Films with (11-20) faces, minimum direct gap and ionisation energy from calculation

For 6 films with (11-20) faces, the minimum direct gap and ionisation energy given below were calculated with HSE03 using the unnamed code. The calculations use structures relaxed earlier with PBE.

\begin{tabular}{lrrrr}
\hline
crystal & crystal structure & film & minimum direct gap (eV) & ionisation energy (eV) \\
\hline
InBPN(11-20) & P3m1 & 8.4 Å & 0.9 & 5.1 \\
GaInAs2(11-20) & P3m1 & 10.5 Å & 1.3 & 5.3 \\
MgZn3O4(11-20) & R-3m & 6.1 Å & 1.7 & 5.8 \\
Ga5As2P3(11-20) & R3m & 4.0 Å & 2.5 & 5.8 \\
Mg3HgSeS3(11-20) & P3m1 & 10.3 Å & 2.6 & 6.4 \\
ZnAlInO4(11-20) & R3m & 8.2 Å & 2.9 & 6.9 \\
\hline
\end{tabular}

Crystals with a higher ionisation energy generally have a larger minimum direct gap. Among these crystals the minimum direct gap is largest for ZnAlInO4(11-20) (2.9 eV) and smallest for InBPN(11-20) (0.9 eV).